Using VASP 6.6.1 at the r2SCAN level, the density of states near the Fermi level and distance to the site's neighbours were computed for 7 point defects in crystals that contain nitrogen, and the table below reports them.

```
crystal     crystal structure                     defect  DOS within 0.4 eV of the Fermi level (states/eV per atom)  mean distance to neighbours (Å)
HfNb5N6                 P-6m2                    16.7% O                                                        0.2                            2.288
ZrHf3N4                P4/mmm  B-doped, cell of 32 atoms                                                        0.3                            2.267
ZrNbCN                   P3m1                      25% O                                                        0.3                            2.331
Zr3HfN4                  C2/m                    6.25% C                                                        0.3                            2.268
ZrHf2Ti2N5               Imm2                      20% C                                                        0.3                            2.196
TiVCN                     R3m                     25% Sn                                                        0.5                            2.179
Sc3InN                  Pm-3m  P-doped, cell of 40 atoms                                                        0.5                            2.413
```

Within this set of crystals, the density of states near the Fermi level does not depend on the distance to the site's neighbours in any evident manner. Of the crystals in the table, P-doped Sc3InN has the largest distance to the site's neighbours, at 2.413 Å, and TiVCN with 25% Sn the smallest distance to the site's neighbours, at 2.179 Å.